**Minimum direct gaps of crystals that contain zirconium**

The table lists the minimum direct gaps of 15 crystals that contain zirconium, calculated with PBEsol in ABINIT 10.8.3. Structural relaxation had been done earlier with PBE, and those structures were used as input. The mean atomic mass followed from the formula and was not part of the calculated results.

<table>
<tr><th>crystal</th><th>mean atomic mass (u)</th><th>minimum direct gap (eV)</th></tr>
<tr><td>ZrHf3O8 (I-42m)</td><td>63</td><td>4.46</td></tr>
<tr><td>ZrTiO4 (P-4m2)</td><td>34</td><td>2.39</td></tr>
<tr><td>Li2ZrO3 (C2/c)</td><td>26</td><td>3.86</td></tr>
<tr><td>ZrS2 (I4_1/amd)</td><td>52</td><td>0.78</td></tr>
<tr><td>ZrO2 (I4_1/amd)</td><td>41</td><td>4.05</td></tr>
<tr><td>ZrSiO4 (I4_1/a)</td><td>31</td><td>4.22</td></tr>
<tr><td>PbZrO3 (Amm2)</td><td>69</td><td>2.83</td></tr>
<tr><td>ZrHfO4 (P-4m2)</td><td>56</td><td>4.29</td></tr>
<tr><td>Ba2ZrTiO6 (P4/mmm)</td><td>51</td><td>1.98</td></tr>
<tr><td>ZrO2 (P4_2/nmc)</td><td>41</td><td>4.07</td></tr>
<tr><td>ZrRuN2 (R-3m)</td><td>55</td><td>0.65</td></tr>
<tr><td>ZrHfSnO6 (P3m1)</td><td>54</td><td>2.92</td></tr>
<tr><td>SrZrO3 (cubic perovskite)</td><td>45</td><td>3.54</td></tr>
<tr><td>Sr2ZrTiO6 (Amm2)</td><td>41</td><td>3.20</td></tr>
<tr><td>CaZr2SnO6 (P4/mmm)</td><td>44</td><td>2.58</td></tr>
</table>

At 4.46 eV, ZrHf3O8 showed the largest minimum direct gap of the table. ZrRuN2 showed the smallest minimum direct gap, at 0.65 eV. Comparing mean atomic mass with minimum direct gap for these crystals gave no clear tendency in either direction. ZrRuN2 and ZrHfSnO6 had nearly the same mean atomic mass (55 u and 54 u), but their minimum direct gap differed clearly (0.65 eV against 2.92 eV). The calculations did not settle whether every crystal listed can be made. Some are known only on paper.